Calculated volume per atom, Fermi velocity and density of crystals of space group R3m

This table gives calculated volume per atom, Fermi velocity and density for 9 crystals of space group R3m. The method is PBEsol, and the program is Quantum ESPRESSO. The mean atomic mass is not a calculated result. It follows directly from the formula.

| crystal | mean atomic mass (u) | volume per atom (Å³) | mean Fermi velocity (×10⁵ m/s) | density (g/cm³) |
|---|---|---|---|---|
| InAgAu | 140 | 18.67 | 9.81 | 12.44 |
| ZnPtAs2 | 103 | 21.56 | 6.04 | 7.90 |
| TiCuRu2 | 78 | 13.61 | 2.63 | 9.57 |
| HfMoCN | 75 | 10.87 | 5.37 | 11.47 |
| HfNbCN | 74 | 11.27 | 6.79 | 10.96 |
| ZrMoCN | 53 | 11.03 | 5.09 | 8.02 |
| GaAgO2 | 52 | 13.23 | 1.31 | 6.57 |
| TiNbAlC | 45 | 14.02 | 3.29 | 5.32 |
| TiMoCN | 42 | 9.78 | 5.32 | 7.21 |

Of all entries, InAgAu shows the highest Fermi velocity and GaAgO2 the lowest Fermi velocity. There is a tendency for the Fermi velocity to be higher in crystals whose density is higher. TiCuRu2 and TiMoCN go against the tendency. With 9.57 g/cm³ against 7.21 g/cm³, the density of TiCuRu2 is higher, while its Fermi velocity, 2.63 ×10⁵ m/s, is lower than that of TiMoCN, 5.32 ×10⁵ m/s. In the series TiMoCN 5.32 ×10⁵ m/s, ZrMoCN 5.09 ×10⁵ m/s, HfMoCN 5.37 ×10⁵ m/s, only one element changes, moving down its group, yet the Fermi velocity goes up at some steps and down at others.